Results for crystals that contain caesium, density and volume per atom

Below are 6 crystals that contain caesium with their density and volume per atom. The values were calculated with LDA, using ABINIT 10.8.3. The mean atomic mass in the table is not a calculated result. It follows from the formula.

```
crystal                     mean atomic mass (u)  density (g/cm³)  volume per atom (Å³)
CsPbCl3 (cubic perovskite)                  89.3             4.38                 33.81
CsBr (CsCl type)                           106.4             4.99                 35.44
CsCaF3 (cubic perovskite)                   46.0             4.47                 17.08
CsPbBr3 (cubic perovskite)                 116.0             4.98                 38.65
CsH (rock salt)                             67.0             3.93                 28.27
CsSnI3 (cubic perovskite)                  126.5             4.74                 44.34
```

The volume per atom ranges from 17.08 Å³ for CsCaF3 to 44.34 Å³ for CsSnI3. The mean atomic mass and the volume per atom put the crystals in one and the same order.